**Calculated volume per atom and density for crystals that contain magnesium**

This entry collects volume per atom and density of 6 crystals that contain magnesium, each obtained with r2SCAN in the unnamed code.

```
crystal	volume per atom (Å³)	density (g/cm³)
MgBe3O4 (I-42m)	7.9	3.02
MgScAu2 (Heusler)	18.4	10.46
MgGa2As2 (Cmmm)	20.5	5.08
MgPb (R-3m)	26.1	7.38
Mg2Cd2TeS3 (P3m1)	26.3	3.92
Mg2Cd2TeS3 (Pm)	26.4	3.91
```

Sorting by density does not bring the volumes per atom into any clear order. Density is the mean atomic mass divided by the volume per atom. With the mass in u and the volume in Å³, multiplying by 1.6605 gives g/cm³. MgScAu2 has the highest density in the table (10.46 g/cm³), and MgBe3O4 has the lowest density (3.02 g/cm³).